Calculations with PBE+U in VASP provided the formation energy, volume per atom and band gap on the k-point mesh of the 12 crystals that contain fluorine collected in the following table. Gaps under 0.1 eV are given as zero. The column for mean atomic mass is derived from the composition of each crystal rather than from the calculations.

| crystal | structure | formation energy (eV/atom) | mean atomic mass (u) | volume per atom (Å³) | gap on the k-point mesh (eV) |
|---|---|---|---|---|---|
| FeCoAgF6 | P4_2nm | −2.22 | 37 | 13.7 | 1.7 |
| LiNiAgF4 | P4_122 | −2.23 | 36 | 13.2 | 2.1 |
| Mn2CuF6 | P4_2/mnm | −2.58 | 32 | 13.0 | 0.0 |
| NaFeCoF6 | P4_2nm | −2.66 | 28 | 12.7 | 2.6 |
| RbLiMnF6 | Imma | −2.79 | 29 | 15.2 | 0.0 |
| RbKFe2F6 | P4/mmm | −2.80 | 35 | 14.9 | 3.6 |
| K2CrTlF6 | Fm-3m | −2.86 | 45 | 19.0 | 3.8 |
| NaLi3Mn2F12 | P-3 | −2.88 | 21 | 11.7 | 3.1 |
| Li2ZnCrF7 | Ima2 | −2.96 | 24 | 12.6 | 3.8 |
| NaVMnF6 | P4_2nm | −3.13 | 27 | 13.5 | 2.5 |
| SrCr2F8 | C2/m | −3.14 | 31 | 11.8 | 2.7 |
| EuHfTlF7 | Cmcm | −3.79 | 67 | 18.6 | 1.4 |

Among the crystals in the table, K2CrTlF6 has the largest volume per atom, at 19.0 Å³, and NaLi3Mn2F12 has the smallest volume per atom, at 11.7 Å³. As a rule, though with some deviations, the crystals whose volume per atom is larger are also those whose mean atomic mass is higher. One deviation concerns RbLiMnF6 and LiNiAgF4. The volume per atom is larger for RbLiMnF6, at 15.2 Å³ against 13.2 Å³, but the mean atomic mass of RbLiMnF6, 29 u, is lower than that of LiNiAgF4, 36 u.